# The elastic constant C12, Debye temperature and formation energy of crystals that contain sulfur from calculation

Calculations with r2SCAN in the unnamed code gave the elastic constant C12, Debye temperature and formation energy for 7 crystals that contain sulfur, which are tabulated below.

| crystal | C12 (GPa) | elastic Debye temperature (K) | formation energy (eV/atom) |
|---|---|---|---|
| Ga2S3 (R-3c) | 86.9 | 351.8 | -0.656 |
| Cd3SeS2 (P-3m1) | 53.5 | 290.7 | -0.711 |
| Sn3PbS4 (Pm-3m) | 18.1 | 268.0 | -0.466 |
| GaInAg2S4 (I-4) | 56.5 | 224.9 | -0.624 |
| Sn4Te3S5 (R3m) | 30.7 | 207.0 | -0.332 |
| Hg6Se5S (R3) | 44.2 | 142.9 | -0.245 |
| Cu2S (Pn-3m) | 71.2 | 77.5 | -0.135 |

The calculations placed Ga2S3 at the top of the range in Debye temperature, with 351.8 K, and Cu2S at the bottom, with 77.5 K. A higher formation energy was, as a rule, accompanied by a lower Debye temperature. The tendency did not hold for Ga2S3 compared with Cd3SeS2: with a higher formation energy (-0.656 eV/atom against -0.711 eV/atom), Ga2S3 had a higher Debye temperature, 351.8 K against 290.7 K.